The table below gives calculated lattice parameter a, Fermi velocity, density of states near the Fermi level and density for 8 crystals of the CsCl type, obtained with PW91 as implemented in VASP.

| crystal | a (Å) | mean Fermi velocity (×10⁵ m/s) | DOS within 0.2 eV of the Fermi level (states/eV per atom) | density (g/cm³) |
|---|---|---|---|---|
| ZrPt | 3.359 | 5.49 | 1.0 | 12.55 |
| TaNb | 3.323 | 5.20 | 1.5 | 12.39 |
| ScPt | 3.305 | 6.81 | 0.6 | 11.04 |
| MnAu | 3.213 | 5.63 | 0.7 | 12.62 |
| TaV | 3.171 | 4.12 | 1.8 | 12.07 |
| RhGe | 3.084 | 3.34 | 1.2 | 9.94 |
| TiNi | 3.009 | 3.28 | 1.5 | 6.50 |
| GaCo | 2.883 | 2.52 | 0.6 | 8.92 |

As a rule, though not without exception, a larger lattice parameter a is accompanied by a higher Fermi velocity in this set. The trend does not hold for ZrPt and ScPt. Although ZrPt has the larger lattice parameter a of the two (3.359 Å versus 3.305 Å), its Fermi velocity of 5.49 ×10⁵ m/s is lower than that of ScPt (6.81 ×10⁵ m/s). The highest Fermi velocity in the table belongs to ScPt (6.81 ×10⁵ m/s), and the lowest to GaCo (2.52 ×10⁵ m/s).